Table of outward shift of the neighbours and defect formation energy for silicon vacancies

For 6 silicon vacancies, the outward shift of the neighbours and defect formation energy were calculated with PET-MAD-S 1.6+D3(BJ) using UPET, and the results are collected below.

```
crystal     crystal structure                                                               defect  mean outward shift of neighbours (Å)  defect formation energy (eV)
Si3As4                  P-43m                                         Si vacancy, cell of 27 atoms                                  −0.6                          0.88
SiGe2Sn                 I-42d  Si vacancy, −3% biaxial strain in the (001) plane, cell of 31 atoms                                  −0.3                          1.98
SiGe4                    C2/m                                         Si vacancy, cell of 29 atoms                                  −0.3                          2.52
Ti2Pt2SiGe                R3m                                         Si vacancy, cell of 23 atoms                                   0.1                          3.77
Si5SnC6                    Pm                           Si vacancy (site 3 of 5), cell of 23 atoms                                   0.3                          7.31
SiC                    P6_3mc                           Si vacancy (site 3 of 3), cell of 47 atoms                                   0.2                          7.68
```

The outward shift of the neighbours mostly rises along with the defect formation energy. The Si vacancy in SiC does not fit this tendency. Its defect formation energy is higher than that of the Si vacancy in Si5SnC6 (7.68 eV against 7.31 eV), yet its outward shift of the neighbours is smaller (0.2 Å against 0.3 Å).

Each defect is neutral, and its energy is taken relative to the pure elements, with which atoms are exchanged.